### Table of crystals of space group R-3m with density and formation energy

Here are 15 crystals of space group R-3m with their density and formation energy. These values come from r2SCAN+D3(BJ) calculations run in VASP.

| crystal | density (g/cm³) | formation energy (eV/atom) |
|---|---|---|
| P2Te2Se | 5.4 | 0.14 |
| Bi2Sb2Se3 | 7.2 | −0.30 |
| YCl | 3.7 | −1.74 |
| Bi2Sb2S3 | 6.5 | −0.32 |
| Bi3Se4 | 7.7 | −0.34 |
| Bi2Se3 | 7.5 | −0.44 |
| ZnCN2 | 4.2 | −0.17 |
| Bi2Te2Se | 7.6 | −0.34 |
| As4Se3 | 5.6 | −0.06 |
| As4Te3 | 6.3 | 0.05 |
| In2S3 | 4.8 | −0.80 |
| Bi2Sb2O3 | 8.1 | −0.69 |
| Rb3Au3Sb2 | 7.0 | −0.53 |
| P2Te2S | 5.0 | 0.13 |
| Al2TeSe2 | 4.9 | −0.73 |

There is no clear trend linking density and formation energy among the entries here. A clean example is Bi2Sb2O3 −0.69 eV/atom, Bi2Sb2S3 −0.32 eV/atom, Bi2Sb2Se3 −0.30 eV/atom: one element runs down its group and the formation energy increases steadily.